Calculated electron affinity, band gap, ionisation energy and mean nearest-neighbour distance of films that contain bromine

The table lists the electron affinity, band gap, ionisation energy and mean nearest-neighbour distance of 17 films that contain bromine. All values were calculated with r2SCAN in the unnamed code.

| crystal | crystal structure | film | electron affinity (eV) | band gap (eV) | ionisation energy (eV) | mean nearest-neighbour distance (Å) |
|---|---|---|---|---|---|---|
| LiBr(001) | rock salt | 16.5 Å | 1.17 | 5.75 | 6.922 | 2.6756 |
| CsCaBr3(10-10) | P6_3/mmc | 6.7 Å | 1.36 | 5.06 | 6.426 | 3.0339 |
| Ca2BrCl3(11-20) | P-6m2 | 4.7 Å | 1.63 | 5.39 | 7.020 | 2.6779 |
| CaBr2(001) | rutile | 6.6 Å | 1.71 | 4.77 | 6.484 | 2.7993 |
| KAlBrF3(100) | – | 7 Å, Br at the surface | 2.07 | 5.14 | 7.205 | 1.9671 |
| KBrO3(11-20) | R3m | 11.8 Å | 2.18 | 4.58 | 6.753 | 1.8821 |
| RbBrO3(11-20) | R3m | 12.3 Å | 2.28 | 4.60 | 6.874 | 1.9191 |
| Sr10Br2N5F3(001) | – | 13 Å, Br at the surface | 2.54 | 1.37 | 3.911 | 2.5847 |
| LiCuBrCl(11-20) | P3m1 | 5.8 Å | 2.63 | 2.81 | 5.441 | 2.3194 |
| RbPb2AsBr2(11-20) | P-6m2 | 4.3 Å | 2.87 | 1.59 | 4.463 | 2.9638 |
| K2SeBr2O5(11-20) | – | 12 Å, Se at the surface | 3.44 | 2.67 | 6.107 | 1.9569 |
| CsIBr2(11-20) | R-3m | 9.6 Å | 4.05 | 1.99 | 6.038 | 2.9772 |
| Zn6As3BrCl2(10-10) | P31m | 18.5 Å | 4.16 | 0.66 | 4.825 | 2.3670 |
| BiSb2I2Br(100) | P2_1 | 8.7 Å | 4.21 | 1.31 | 5.516 | 2.8204 |
| PbSbS2Br(100) | C2/m | 20.5 Å | 4.27 | 0.91 | 5.185 | 2.6748 |
| GaAgBrN(11-20) | R3m | 5.0 Å | 4.74 | 0.87 | 5.608 | 2.0840 |
| Rb2SiI5Br(100) | I4mm | 11.8 Å | 5.15 | 0.73 | 5.887 | 2.8662 |

In most cases, where the electron affinity is larger, the band gap is smaller. Compare K2SeBr2O5(11-20) and Sr10Br2N5F3(001). K2SeBr2O5(11-20) has the larger electron affinity, 3.44 eV against 2.54 eV. Its band gap, 2.67 eV, is still larger than the 1.37 eV of Sr10Br2N5F3(001).